**Density, Debye temperature and longitudinal speed of sound of crystals of space group Cmmm**

Each of the 11 crystals of space group Cmmm in this table has its density, Debye temperature and longitudinal speed of sound from a PET-OMAD-S calculation run in UPET 0.3.1.

```
crystal    density (g/cm³)  elastic Debye temperature (K)  longitudinal speed of sound (km/s)
Li7Ge2               2.425                            424                               5.135
Li7Sn2               3.067                            341                               4.324
Li7Pb2               4.724                            246                               3.201
Ti4Al3In             4.892                            465                               6.269
W2MoS3O6             4.994                            485                               6.716
TiTaAl6              5.205                            540                               6.648
ReWO6                6.551                            558                               7.124
TiNbMo2              8.717                            315                               5.345
ZrHf2NbN4           11.018                            530                               6.368
TaMo3               12.284                            345                               5.329
CaCuPt4             14.341                            282                               4.202
```

As a rule, though not without exceptions, the Debye temperature is higher where the longitudinal speed of sound is higher. The rule does not hold for every pair. TiNbMo2 has a higher longitudinal speed of sound than Li7Ge2 (5.345 km/s against 5.135 km/s), yet a lower Debye temperature (315 K against 424 K). Replacing one element, step by step, by the one below it in the same group lowers the longitudinal speed of sound throughout: Li7Ge2 5.135 km/s, Li7Sn2 4.324 km/s, Li7Pb2 3.201 km/s.